We consider 6 crystals that contain phosphorus. Their band gap and shear modulus were computed in SIESTA at the AM05 level and are listed below.

| crystal | band gap (eV) | shear modulus (GPa) |
|---|---|---|
| K4HgAsP (R3m) | 0.98 | 9 |
| RbAu3PBr (P3m1) | 0.21 | 10 |
| InP (wurtzite) | 0.69 | 32 |
| GaIn3P4 (P-43m) | 0.87 | 36 |
| Y2PS (P4/mmm) | 0.00 | 66 |
| NbP (WC type) | 0.00 | 121 |

The band gap and the shear modulus tend to move in opposite directions. Where the band gap is larger, the shear modulus is mostly lower. Compare GaIn3P4 and RbAu3PBr. The band gap of GaIn3P4 is larger, at 0.87 eV against 0.21 eV. Yet its shear modulus is higher: 36 GPa against 10 GPa.